The table below lists shear modulus, density and bulk modulus for 7 elemental crystals, calculated with ADP in LAMMPS 22 Jul 2025.

\begin{tabular}{lrrrr}
\hline
crystal & structure & shear modulus (GPa) & density (g/cm³) & bulk modulus (GPa) \\
\hline
Zr & fcc & 25.32 & 6.478 & 125 \\
Zr & hcp & 13.49 & 6.544 & 99 \\
Nb & Fd-3m & 49.03 & 8.262 & 163 \\
Nb & bcc & 52.36 & 8.704 & 153 \\
Ni & hcp & 69.75 & 8.902 & 158 \\
Cu & fcc & 47.88 & 8.935 & 140 \\
Ni & fcc & 85.37 & 8.939 & 181 \\
\hline
\end{tabular}

The highest density in the table is that of Ni (fcc), at 8.939 g/cm³, and the lowest is that of Zr (fcc), at 6.478 g/cm³. In general, the shear modulus is higher where the density is higher. Compared with Nb (bcc), Cu has a higher density, 8.935 g/cm³ against 8.704 g/cm³. Its shear modulus, however, is lower: 47.88 GPa against 52.36 GPa. A nearly equal density (8.935 g/cm³ for Cu, 8.939 g/cm³ for Ni (fcc)) does not bring an equal shear modulus here: the values are 47.88 GPa and 85.37 GPa.